### Calculated density of states near the Fermi level and Fermi velocity of crystals of three elements

For 18 crystals of three elements, the table gives density of states near the Fermi level and Fermi velocity. The values come from PBEsol calculations that I run in Elk 10.4.9. For the structures, I rely on relaxations done with PBE before the present calculations. The column with the mean atomic mass needs no calculation beyond the formula.

```
crystal     structure  mean atomic mass (u)  DOS within 0.2 eV of the Fermi level (states/eV per atom)  mean Fermi velocity (×10⁵ m/s)
LuAlAu   half-Heusler                   133                                                      1.191                            2.50
Hg2SeS           R-3m                   128                                                      0.518                            5.13
MgAuSn   half-Heusler                   113                                                      0.350                            9.76
NiIrRu2          P3m1                   113                                                      1.040                            3.87
Ni2AuSn       Heusler                   108                                                      0.563                            6.30
YAlAu    half-Heusler                   104                                                      1.461                            2.02
TiAgRu2       Heusler                    89                                                      1.030                            3.11
LiGa2Pt       Heusler                    85                                                      0.235                           10.43
NbAlRu2        P4/mmm                    81                                                      0.308                            4.43
WMoN2           P-3m1                    77                                                      0.454                            7.16
TaMoN2          P-3m1                    76                                                      0.398                            6.09
InNiCu2         F-43m                    75                                                      0.440                            7.96
NiCu2Ag         F-43m                    73                                                      0.470                            5.68
Mg2MnIn       Heusler                    55                                                      0.647                            5.38
ZrNbC2         P4/mmm                    52                                                      0.318                            6.60
Ti2SiGe          Pmmm                    49                                                      0.621                            3.45
ZrTiN2         P4/mmm                    42                                                      0.421                            7.26
Ti2CN            R-3m                    30                                                      0.336                            5.93
```

The Fermi velocity ranges from 2.02 ×10⁵ m/s for YAlAu up to 10.43 ×10⁵ m/s for LiGa2Pt. On the whole, the density of states near the Fermi level falls as the Fermi velocity rises: where the Fermi velocity is higher, the density of states near the Fermi level tends to be lower. Compare WMoN2 with NbAlRu2. The Fermi velocity is 7.16 ×10⁵ m/s for WMoN2 and 4.43 ×10⁵ m/s for NbAlRu2. The density of states near the Fermi level is 0.454 states/eV per atom and 0.308 states/eV per atom. So WMoN2 has the higher Fermi velocity and yet the higher density of states near the Fermi level. Of the crystals in the table, 3 contain aluminium. Their mean Fermi velocity is 2.98 ×10⁵ m/s, against 6.27 ×10⁵ m/s for the others.